**Crystals of space group C2/m that contain bromine: calculated formation energy and band gap**

Using PBE+D3(BJ) as implemented in GPAW 26.7.0, we computed the formation energy and band gap of 9 crystals of space group C2/m that contain bromine. The table below summarizes these values. The mean atomic mass in the table is not a calculated result, but follows directly from the chemical formula. It is usual for PBE+D3(BJ) to give band gaps that are smaller than those found by measurement.

| crystal | formation energy (eV/atom) | mean atomic mass (u) | band gap (eV) |
|---|---|---|---|
| Mg2BrCl3 | −1.95 | 39.1 | 5.20 |
| MgZnBr4 | −1.38 | 68.2 | 3.35 |
| ZnCdBr4 | −1.04 | 82.9 | 2.85 |
| AlCuBr4 | −0.94 | 68.4 | 1.22 |
| GaAgBr4 | −0.80 | 82.9 | 1.00 |
| InAuBr4 | −0.67 | 105.2 | 0.54 |
| InCuBr4 | −0.79 | 83.0 | 0.35 |
| GaCuBr4 | −0.75 | 75.5 | 0.35 |
| Sc2Bi2As3Br3 | −0.91 | 97.2 | 0.00 |

In general, the band gap is smaller where the formation energy is higher, although the trend is not strict. The trend does not hold for InAuBr4 and Sc2Bi2As3Br3. Although the formation energy of InAuBr4, −0.67 eV/atom, is higher than that of Sc2Bi2As3Br3, −0.91 eV/atom, its band gap is larger, at 0.54 eV against 0.00 eV. For the 3 crystals that contain copper, the mean band gap comes to 0.64 eV, against 2.16 eV for all others.